For 8 crystals of four elements, I calculated the band gaps with HSE03 in VASP, and the results are in the table below. Relaxation of the structures was done earlier, with PBEsol. The mean atomic mass in the table is not a calculated result. It follows directly from the formula.

<table>
<tr><th>crystal</th><th>band gap (eV)</th><th>mean atomic mass (u)</th></tr>
<tr><td>KNa4CuSb2 (R-3m)</td><td>1.1</td><td>54.77</td></tr>
<tr><td>TiZnGaIr (F-43m)</td><td>0.6</td><td>93.80</td></tr>
<tr><td>MgH2SeO5 (C2/c)</td><td>5.4</td><td>20.59</td></tr>
<tr><td>RbSr2AsBr2 (P-6m2)</td><td>1.0</td><td>82.57</td></tr>
<tr><td>SrTiGaIr (F-43m)</td><td>0.8</td><td>99.36</td></tr>
<tr><td>BaTi2PbO6 (Pmc2_1)</td><td>3.1</td><td>53.63</td></tr>
<tr><td>Cs4CuRhC4 (P-3m1)</td><td>1.4</td><td>74.61</td></tr>
<tr><td>K4ZnAsP (R3m)</td><td>1.4</td><td>46.81</td></tr>
</table>

The largest band gap belongs to MgH2SeO5 (5.4 eV), while TiZnGaIr has the smallest (0.6 eV). On the whole, the band gap falls as the mean atomic mass rises in this table. Compare SrTiGaIr with TiZnGaIr. The mean atomic mass of SrTiGaIr is higher (99.36 u against 93.80 u), and still its band gap of 0.8 eV is larger than that of TiZnGaIr, which is 0.6 eV.

Calculations of this kind don't show whether all of these crystals can actually be made, and some of them exist only on paper.